Below are minimum direct gap and volume per atom of 8 crystals that contain germanium, calculated with r2SCAN+rVV10 using VASP.

```
crystal,structure,minimum direct gap (eV),volume per atom (Å³)
GeSnS2,P4mm,0.6,23.302
GeSnTeSe,Pmc2_1,0.8,27.877
SiGe2,P3m1,0.8,21.643
Ge4TeSe2S,Pm,1.0,24.297
SiGe,P3m1,1.2,21.312
PtGeO2,P4mm,1.2,13.813
GeC,P6_3mc,3.4,12.026
Ca2GeSnF8,P4mm,4.1,13.700
```

Crystals with a larger volume per atom mostly have a smaller minimum direct gap. GeSnTeSe breaks the pattern relative to GeSnS2, with a larger volume per atom (27.877 Å³ vs 23.302 Å³) but a larger minimum direct gap (0.8 eV vs 0.6 eV). Ca2GeSnF8 has the largest minimum direct gap (4.1 eV), GeSnS2 the smallest (0.6 eV). Similar volume per atom does not mean similar minimum direct gap: PtGeO2 and Ca2GeSnF8 have 13.813 Å³ and 13.700 Å³, but 1.2 eV and 4.1 eV.